Comparing minimum direct gap and electron affinity across films with (001) faces

For this part of the report we calculated the minimum direct gap and electron affinity of 13 films with (001) faces using PBE in Quantum ESPRESSO 7.5, and the results are collected in the table. For the crystal structures we relied on a previous relaxation done with PBEsol.

```
crystal,crystal structure,film,minimum direct gap (eV),electron affinity (eV)
LiCl(001),rock salt,7.7 Å,5.9,1.188
TaAlO4(001),C2/m,12.3 Å,4.0,2.898
MgO(001),rock salt,8.4 Å,3.6,1.602
LiAlO2(001),P4_12_12,4.7 Å,3.5,2.531
SrH2(001),–,"14 Å, H at the surface",3.0,1.209
CaO(001),rock salt,14.3 Å,3.0,1.107
BaH2(001),Pnma,11.6 Å,2.7,1.092
HfGeO4(001),P2/c,9.9 Å,2.6,3.066
CdS(001),rock salt,5.4 Å,2.0,4.342
Ge(001),diamond,"5.7 Å, H-capped",1.8,3.278
In3Tl2I5(001),–,"12 Å, Tl at the surface",1.6,3.425
Si(001),diamond,"10.9 Å, H-capped",1.2,3.833
OsSe2(001),Pa-3,11.9 Å,0.2,4.617
```

Crystals with a larger electron affinity mostly have a smaller minimum direct gap. TaAlO4(001) and BaH2(001) depart from this pattern. The electron affinity is larger for TaAlO4(001) (2.898 eV) than for BaH2(001) (1.092 eV), yet the minimum direct gap of TaAlO4(001), at 4.0 eV, is larger than the 2.7 eV found for BaH2(001). The same thing happens with MgO(001) and CaO(001). Even though MgO(001) has the larger electron affinity, at 1.602 eV versus 1.107 eV, its minimum direct gap is larger: 3.6 eV for MgO(001) and 3.0 eV for CaO(001). Of all the crystals in the table, OsSe2(001) has the largest electron affinity (4.617 eV) and BaH2(001) the smallest (1.092 eV).